### Results for crystals of space group Imm2 that contain oxygen: maximum zone-centre phonon frequency without LO shift, density and minimum optical phonon frequency

The following values are calculated, not measured: maximum zone-centre phonon frequency without LO shift, density and minimum optical phonon frequency for 8 crystals of space group Imm2 that contain oxygen, obtained with SevenNet-0 in SevenNet.

| crystal | max. phonon at Γ, no LO shift (cm⁻¹) | density (g/cm³) | min. optical phonon at Γ (cm⁻¹) |
|---|---|---|---|
| ScTa2GaO8 | 805.6 | 7.15 | 92.90 |
| HfSiGeSnO8 | 828.5 | 6.81 | 67.30 |
| NbCrO4 | 862.0 | 3.10 | 60.31 |
| AlBi3O6 | 621.1 | 8.39 | -38.75 |
| Mg2CdWO6 | 808.5 | 4.62 | -76.98 |
| SrSc2HfO6 | 671.1 | 5.80 | -97.82 |
| HfTaSnO6 | 592.3 | 9.26 | -168.38 |
| SrHfGa2O6 | 685.1 | 7.19 | -181.42 |

At the upper end of the density values is HfTaSnO6 with 9.26 g/cm³. At the lower end is NbCrO4 with 3.10 g/cm³. The density and the maximum zone-centre phonon frequency without LO shift broadly move in opposite directions. Crystals with a higher density mostly have a lower maximum zone-centre phonon frequency without LO shift. One departure from the trend: ScTa2GaO8 has a higher density than SrSc2HfO6 (7.15 g/cm³ versus 5.80 g/cm³), while its maximum zone-centre phonon frequency without LO shift is higher (805.6 cm⁻¹ versus 671.1 cm⁻¹).

Any negative entry among the phonon frequencies represents an imaginary mode. Its presence means that this form of the structure is not stable. Some of the crystals considered exist only on paper, and calculations of this type do not indicate which of them can be made.